### Computed formation energies in a set of crystals that contain palladium

The table below lists formation energies for 12 crystals that contain palladium, calculated with PBE in VASP. Mean atomic masses follow from the formulas alone and are not part of the computed results.

\begin{tabular}{lrr}
\hline
crystal & mean atomic mass (u) & formation energy (eV/atom) \\
\hline
Pd3Pt5 (I4/mmm) & 162 & -0.03 \\
AuPd (P4/nmm) & 152 & -0.05 \\
PdPtSi (I-4m2) & 110 & -0.69 \\
MnFe2Pd7Pt2 (Pmm2) & 108 & -0.17 \\
Ni3Pd2Ir3Si4 (Pm) & 90 & -0.52 \\
PdSeS (P2\_13) & 72 & -0.21 \\
Ti2NiPdSi2 (Pmc2\_1) & 53 & -0.84 \\
PdPtF6 (R-3) & 52 & -1.23 \\
CoPd2RuSi8 (R-3m) & 50 & -0.31 \\
Ti3PdSi4 (Pc) & 45 & -0.57 \\
Li2Pd3TeO8 (R-3m) & 42 & -0.90 \\
Ca2PdO3 (Immm) & 39 & -2.11 \\
\hline
\end{tabular}

Of all entries, Pd3Pt5 has the highest formation energy (-0.03 eV/atom) and Ca2PdO3 the lowest (-2.11 eV/atom). A higher mean atomic mass mostly goes together with a higher formation energy in this table. One departure from this concerns PdPtSi and PdSeS. Although the mean atomic mass of PdPtSi is higher, at 110 u against 72 u, its formation energy is lower, at -0.69 eV/atom against -0.21 eV/atom.